### Crystals that contain hafnium: band gap and effective electron mass

We report here the band gap and effective electron mass of 9 crystals that contain hafnium. Each value comes from an r2SCAN calculation run in Quantum ESPRESSO 7.5. These calculations start from structures that had previously been relaxed with PBE.

```
crystal,band gap (eV),electron mass (mₑ)
ZrHfSi2O8 (Cmm2),3.34,1.9
ZrHf3O8 (P1),4.21,1.5
Hf3TiO8 (Cmmm),2.08,1.5
ZrHfO4 (P-4m2),4.72,0.8
HfO2 (P4_2/nmc),4.81,0.8
Ba2HfTiO6 (Amm2),3.29,0.8
SrHfO3 (P4mm),4.00,0.6
Y4ZrHfO10 (Amm2),4.72,0.5
MgHfO3 (P4mm),2.59,0.4
```

The largest band gap in the table belongs to HfO2, at 4.81 eV, and the smallest to Hf3TiO8, at 2.08 eV. The band gap does not follow the effective electron mass in any evident way for this set of crystals. Averaged over the 4 crystals that contain zirconium, the band gap is 4.25 eV. For the remaining crystals the average is 3.35 eV.